Crystals of space group Fm-3m that contain oxygen: calculated lattice parameter a, net spin moment per atom, formation energy and density

We calculated the lattice parameter a, net spin moment per atom, formation energy and density of 10 crystals of space group Fm-3m that contain oxygen with PBE as implemented in Quantum ESPRESSO 7.5, and the table that follows reports the values obtained.

| crystal | a (Å) | net moment per atom (μB) | formation energy (eV/atom) | density (g/cm³) |
|---|---|---|---|---|
| TaRuPb2O6 | 8.06 | 0.10 | -1.61 | 10.0 |
| Ba2ZnOsO6 | 8.18 | 0.20 | -1.90 | 7.6 |
| Ba2InReO6 | 8.32 | 0.20 | -2.10 | 7.8 |
| Sr2ZnReO6 | 8.01 | 0.10 | -2.14 | 6.8 |
| BaSrMn2O6 | 7.80 | 0.60 | -2.17 | 6.0 |
| Ba2LaFeO6 | 8.46 | 0.30 | -2.40 | 6.2 |
| Ba2NbRuO6 | 8.16 | 0.10 | -2.41 | 6.9 |
| Y2AlRuO6 | 7.64 | 0.09 | -2.43 | 6.0 |
| Y2AlFeO6 | 7.45 | 0.10 | -2.64 | 5.7 |
| La2VMnO6 | 7.84 | 0.58 | -2.66 | 6.6 |

As a rule, though not without exceptions, the crystals with a higher density are also those with a larger lattice parameter a. Not all crystals follow the trend, as TaRuPb2O6 and Ba2LaFeO6 show. The density is higher for TaRuPb2O6 (10.0 g/cm³ versus 6.2 g/cm³), but the lattice parameter a of TaRuPb2O6, 8.06 Å, is smaller than that of Ba2LaFeO6, 8.46 Å.

Averaged over the 5 crystals that contain barium, the lattice parameter a comes to 8.18 Å, compared with 7.80 Å for the others. The lattice parameter a spans a range from 7.45 Å for Y2AlFeO6 up to 8.46 Å for Ba2LaFeO6.

Measured volumes are usually slightly smaller than those from PBE, so the densities computed here are likely slightly too low.